The table lists 19 crystals with the half-Heusler structure. For each one it gives the maximum zone-centre phonon frequency without LO shift, electronic permittivity and static permittivity. All values were calculated with PBEsol in Quantum ESPRESSO 7.5.

| crystal | max. phonon at Γ, no LO shift (cm⁻¹) | electronic relative permittivity | static relative permittivity |
|---|---|---|---|
| CaHF | 903 | 2.9 | 8.75 |
| LiAlC | 593 | 7.3 | 12.50 |
| HfNF | 544 | 5.9 | 27.33 |
| TiNF | 530 | 10.7 | 130.19 |
| LiZnP | 379 | 10.0 | 15.05 |
| LaOF | 358 | 3.8 | 15.72 |
| LiMgP | 346 | 7.0 | 11.58 |
| TaIrSi | 288 | 17.9 | 25.27 |
| ZrPtSi | 266 | 16.1 | 20.07 |
| HfPtSi | 262 | 15.3 | 19.09 |
| TiRhAs | 257 | 18.5 | 26.18 |
| TiPdGe | 250 | 21.5 | 26.21 |
| TiIrSb | 228 | 18.0 | 25.88 |
| ZrRhAs | 227 | 16.8 | 22.63 |
| ZrCoBi | 222 | 20.1 | 29.42 |
| NaSrP | 211 | 6.1 | 10.06 |
| TaIrGe | 210 | 18.4 | 25.75 |
| HfPdGe | 206 | 18.5 | 21.93 |
| TaIrSn | 198 | 18.5 | 26.68 |

In most cases, the crystal with the higher maximum zone-centre phonon frequency without LO shift has the lower electronic permittivity. Not every crystal fits. TaIrSi has a higher maximum zone-centre phonon frequency without LO shift than NaSrP, 288 cm⁻¹ against 211 cm⁻¹. Yet its electronic permittivity is higher, 17.9 against 6.1.

TiPdGe breaks the pattern too when set beside TaIrGe. It has the higher maximum zone-centre phonon frequency without LO shift of the two, 250 cm⁻¹ against 210 cm⁻¹. Its electronic permittivity of 21.5 is still higher than the 18.4 found for TaIrGe. Look at TaIrSi 288 cm⁻¹, TaIrGe 210 cm⁻¹, TaIrSn 198 cm⁻¹. Only one element changes, down a single group, and the maximum zone-centre phonon frequency without LO shift goes down every time. The maximum zone-centre phonon frequency without LO shift ranges from 198 cm⁻¹ for TaIrSn up to 903 cm⁻¹ for CaHF. NaSrP and TaIrGe nearly match in maximum zone-centre phonon frequency without LO shift (211 cm⁻¹ and 210 cm⁻¹). Their electronic permittivity values, 6.1 and 18.4, are far apart.